We calculated net spin moment per atom and volume per atom for 19 crystals of space group Immm with PBE+U in VASP, and the results are collected in the table below. The average atomic mass needs no calculation of this kind, since the formula fixes it.

| crystal | mean atomic mass (u) | net moment per atom (μB) | volume per atom (Å³) |
|---|---|---|---|
| BaSrMn4O8 | 41 | 0.0 | 14.41 |
| MgNi2O3 | 32 | 0.0 | 9.39 |
| Ca3Fe2O5 | 31 | 0.0 | 13.13 |
| Fe2CoO3 | 36 | 0.0 | 10.31 |
| GdMg4Zn2Al6 | 42 | 0.0 | 19.82 |
| MnNi2O3 | 37 | 0.0 | 9.97 |
| MnZn2O3 | 39 | 0.0 | 10.60 |
| NaTi4Co3O12 | 29 | 0.1 | 10.38 |
| EuCo6Si6 | 52 | 0.5 | 12.56 |
| Ca2Ni3O5 | 34 | 0.5 | 11.59 |
| GdNi10Si2 | 62 | 0.5 | 12.08 |
| Eu3Fe4Ge4 | 88 | 1.0 | 19.36 |
| Gd3ZnGa8Ag2 | 94 | 1.6 | 19.43 |
| Gd3Ga8Cu3 | 87 | 1.6 | 18.21 |
| Eu3Zn4Si4 | 75 | 2.0 | 21.07 |
| Gd3Ni4Si2P2 | 75 | 2.0 | 16.43 |
| Gd3Pd4Si4 | 92 | 2.0 | 18.40 |
| Gd3AuB4 | 89 | 2.8 | 16.98 |
| Eu6TlFeNi | 137 | 4.7 | 32.98 |

Sorting by mean atomic mass mostly sorts by volume per atom as well: crystals with a higher mean atomic mass generally show a larger volume per atom. The trend breaks for Gd3AuB4 and GdMg4Zn2Al6. With 89 u against 42 u, the mean atomic mass of Gd3AuB4 is higher, while its volume per atom of 16.98 Å³ is smaller than the 19.82 Å³ of GdMg4Zn2Al6. Keep in mind that these calculations cannot show whether all of these crystals can be made. Some of them exist only on paper.